## Calculated surface energy and mean nearest-neighbour distance across films with (110) faces that contain silicon

We run UPET with PET-OMAD-S on 20 films with (110) faces that contain silicon and report their calculated surface energy and mean nearest-neighbour distance in the table.

\begin{tabular}{lrrrr}
\hline
crystal & crystal structure & film & surface energy (J/m²) & mean nearest-neighbour distance (Å) \\
\hline
Cs2SiF6(110) & Fm-3m & 6.3 Å & 0.1 & 2.00 \\
CdSiAs2(110) & I-42d & 6.3 Å & 0.6 & 2.40 \\
MgSiAs2(110) & I-42d & 8.4 Å & 0.7 & 2.39 \\
Lu2Si2O7(110) & C2/m & 10.6 Å & 0.8 & 1.73 \\
Si2Sn(110) & I4\_1/amd & 8.7 Å & 1.1 & 2.49 \\
ZrHfSi2(110) & P4/mmm & 8.0 Å & 1.2 & 2.61 \\
ZrSiO4(110) & I4\_1/amd & 9.4 Å & 1.3 & 1.72 \\
Si3GeC2(110) & C222\_1 & 13.6 Å & 1.5 & 2.00 \\
Si3Ge2C3(110) & Fmm2 & 9.5 Å & 1.7 & 1.95 \\
LiSi2N3(110) & Cmc2\_1 & 4.6 Å & 1.7 & 1.73 \\
TiSiGe(110) & Fdd2 & 10.6 Å & 1.8 & 2.55 \\
RuSi(110) & CsCl type & 12.5 Å & 1.8 & 2.47 \\
TaReSi4(110) & C2/m & 9.0 Å & 1.9 & 2.52 \\
ZnRu2Si(110) & P4/mmm & 8.2 Å & 2.0 & 2.48 \\
SiO2(110) & I-42d & 8.9 Å & 2.0 & 1.59 \\
ZrTiSi2(110) & Pmn2\_1 & 9.7 Å & 2.0 & 2.51 \\
TiSi(110) & rock salt & 8.9 Å & 2.1 & 2.48 \\
HfTiSi2(110) & Pmc2\_1 & 9.0 Å & 2.2 & 2.49 \\
TiMoSi4(110) & F222 & 6.1 Å & 2.5 & 2.43 \\
WMoSi4(110) & Cmme & 3.9 Å & 2.8 & 2.39 \\
\hline
\end{tabular}

The table places WMoSi4(110) at the top in surface energy, with 2.8 J/m², and Cs2SiF6(110) at the bottom, with 0.1 J/m². Across the table, the mean nearest-neighbour distance gives no clear guide to the surface energy. The 5 crystals that contain titanium have a mean surface energy of 2.1 J/m², the others one of 1.4 J/m².